# Calculated minimum direct gap and volume per atom of crystals that contain selenium

For 14 crystals that contain selenium, the table gives the minimum direct gap and volume per atom obtained from SOGGA calculations in VASP 6.6.1. The column of mean atomic mass needs no calculation, since it follows from the formula.

| crystal | minimum direct gap (eV) | mean atomic mass (u) | volume per atom (Å³) |
|---|---|---|---|
| Al4SeC2S (I-4) | 1.253 | 30 | 15.70 |
| Zn2BeSeS2 (I-4m2) | 2.354 | 47 | 18.25 |
| Zn3BeSeS3 (R3m) | 2.354 | 48 | 18.42 |
| MgZn3SeS3 (R3m) | 1.996 | 49 | 20.61 |
| Mg2AlCuSe4 (I-42m) | 1.382 | 57 | 23.45 |
| Zn3Se2S (P3m1) | 1.389 | 64 | 21.11 |
| Zn2CdSeS2 (I-4m2) | 1.291 | 64 | 21.82 |
| Mg2Zn3TeSe4 (R3m) | 0.490 | 69 | 24.81 |
| CaCu2GeSe4 (I-42m) | 0.765 | 69 | 23.09 |
| Zn3HgSeS3 (R3m) | 1.020 | 71 | 21.19 |
| ZnSe (zinc blende) | 1.285 | 72 | 22.16 |
| Cd3Se2S (P3m1) | 0.607 | 88 | 26.78 |
| ZnCdTeSe (Pmm2) | 0.543 | 96 | 27.67 |
| Pb3Te2Se (P-3m1) | 0.419 | 159 | 31.16 |

- The largest volume per atom in the table belongs to Pb3Te2Se (31.16 Å³), the smallest to Al4SeC2S (15.70 Å³).
- The mean atomic mass and the volume per atom tend to rise together: crystals with a higher mean atomic mass mostly show a larger volume per atom.
- An exception is Zn3HgSeS3 against Mg2AlCuSe4: Zn3HgSeS3 has the higher mean atomic mass of the two (71 u against 57 u), yet its volume per atom of 21.19 Å³ is smaller than that of Mg2AlCuSe4 (23.45 Å³).
- The 3 crystals that contain tellurium have a mean volume per atom of 27.88 Å³, the others one of 21.14 Å³.